The values of density of states near the Fermi level, mean nearest-neighbour distance and density below were calculated, not measured. They cover 17 crystals of space group P3m1 and were obtained with vdW-DF-C09 in SIESTA 5.4.2. No calculation was needed for the mean atomic mass. The formula gives it. Whether all of these crystals can be made is not shown by the calculations. Some exist only on paper.

```
crystal,DOS within 0.2 eV of the Fermi level (states/eV per atom),mean nearest-neighbour distance (Å),mean atomic mass (u),density (g/cm³)
MoSnTe4,0.634,2.90,121,7.26
CdSnSb2,0.248,2.80,119,5.63
PtWSe4,0.196,2.54,116,9.20
GaIn2Te4,0.469,2.81,116,5.66
Ge2SnPb2C,0.379,2.54,115,7.56
GaGe2SbTe5,0.263,2.94,108,6.34
Re2TeS3,0.812,2.46,99,8.84
ZrTeSe,0.225,2.76,99,6.09
TaMoN2,0.595,1.97,76,10.23
Sn2SeS3,0.398,2.71,69,5.11
GaIn2S4,0.441,2.47,61,4.20
NiPtRuSi6,0.260,2.40,58,6.47
AlGa3SbN3,0.167,2.04,50,5.47
NiPdRuSi6,0.263,2.40,48,5.40
CoNiRuSi6,0.383,2.33,43,5.22
GaBPN,0.160,2.05,31,4.00
Al3PN2,0.120,1.98,23,2.88
```

The mean nearest-neighbour distance ranges from 1.97 Å for TaMoN2 to 2.94 Å for GaGe2SbTe5. Crystals with a larger mean nearest-neighbour distance mostly have a higher mean atomic mass as well. NiPdRuSi6 and TaMoN2 go against the tendency. The mean nearest-neighbour distance is larger for NiPdRuSi6, at 2.40 Å against 1.97 Å. Its mean atomic mass is still lower, at 48 u against 76 u. Consider TaMoN2 and Al3PN2. Their mean nearest-neighbour distance is almost equal, at 1.97 Å and 1.98 Å. Their mean atomic mass is not, at 76 u and 23 u.